# Crystals of 5 elements and their calculated formation energy and mean nearest-neighbour distance

The following table gives the calculated formation energy and mean nearest-neighbour distance for each of 15 crystals of 5 elements. All values were obtained with PET-OMat-S in UPET.

```
crystal         structure  formation energy (eV/atom)  mean nearest-neighbour distance (Å)
PtGe3Te2SeS            Pm                     -0.0667                                 2.65
GaIn3Sb2AsP            Pm                     -0.1655                                 2.60
Ga3In3SbAs2P3          Pm                     -0.2288                                 2.51
AlGaInSbAs2        Pmn2_1                     -0.2364                                 2.57
Nb4Zn2Al6AgSi3       Pmm2                     -0.2738                                 2.66
InTlPt10AsP          Pmm2                     -0.2899                                 2.57
AlGa3SbAsP2            Cm                     -0.3182                                 2.44
Al2Ga2SbAs2P           P2                     -0.3311                                 2.47
Ni2PtRuSi2Ge2          Pm                     -0.4077                                 2.39
NiPdPt2Ir4Si8          Cm                     -0.6620                                 2.40
Ta2Nb2CrWN6           P-6                     -0.7688                                 2.06
ScAl2GaIn2N6           Cm                     -0.7803                                 1.99
Mg3Sn2PbSe3S3          Cm                     -0.8470                                 2.76
Cs2SnPbI3Cl3         Pmmm                     -1.3512                                 3.17
Cs3KLi2La2Cl12      P-4m2                     -2.3059                                 2.87
```

For these crystals, knowing the mean nearest-neighbour distance tells us little about the formation energy. If we separate the 6 crystals that contain arsenic from the rest, we find a mean formation energy of -0.2616 eV/atom for them and of -0.8293 eV/atom for the others. The highest formation energy in the table belongs to PtGe3Te2SeS (-0.0667 eV/atom), the lowest to Cs3KLi2La2Cl12 (-2.3059 eV/atom).